Crystals that contain yttrium, computed minimum direct gap and effective electron mass

For 17 crystals that contain yttrium, the minimum direct gap and effective electron mass were calculated with PBE using SIESTA 5.4.2. The results are collected in the following table. The geometries were not relaxed in these calculations but taken from an earlier relaxation with PBEsol. The mean atomic mass is not a product of the calculations. It is fixed by the chemical formula. These results do not indicate whether every crystal listed can be prepared, and some are purely hypothetical.

| crystal | structure | mean atomic mass (u) | minimum direct gap (eV) | electron mass (mₑ) |
|---|---|---|---|---|
| Y3Sc3InN7 | R3m | 44 | 0.89 | 0.307 |
| Y3AlIn2N6 | P31m | 51 | 1.05 | 0.172 |
| YSc2Ga3N6 | Cm | 39 | 1.12 | 0.436 |
| YSc3GaN5 | Cm | 36 | 1.26 | 0.281 |
| YSc3InN5 | Cm | 41 | 1.28 | 0.376 |
| Y2AlInN4 | R3m | 47 | 1.35 | 0.359 |
| YInN2 | Cm | 58 | 1.36 | 0.164 |
| Ba2YTaO6 | P4/mmm | 64 | 2.50 | 0.609 |
| YSb5O12 | R-3m | 49 | 3.24 | 1.242 |
| LaYSc2O6 | I-42m | 41 | 3.29 | 0.979 |
| LaYAl2O6 | P4/mmm | 38 | 3.55 | 0.497 |
| YTaSi2O8 | I-4m2 | 38 | 3.59 | 1.892 |
| LaYAl2O6 | I-42m | 38 | 3.69 | 0.635 |
| La2YScO6 | P3m1 | 51 | 3.74 | 1.308 |
| Y2ScInO6 | R3 | 43 | 4.06 | 0.492 |
| YAlO3 | R3 | 33 | 4.14 | 0.598 |
| LuYTa2O8 | P2 | 63 | 4.38 | 1.826 |

In most cases, a crystal with a larger effective electron mass also has a larger minimum direct gap. Comparing YSb5O12 with Y2ScInO6 gives a counterexample. The effective electron mass is larger for YSb5O12 (1.242 mₑ against 0.492 mₑ), while the minimum direct gap is smaller (3.24 eV against 4.06 eV). The minimum direct gap ranges from 0.89 eV for Y3Sc3InN7 to 4.38 eV for LuYTa2O8.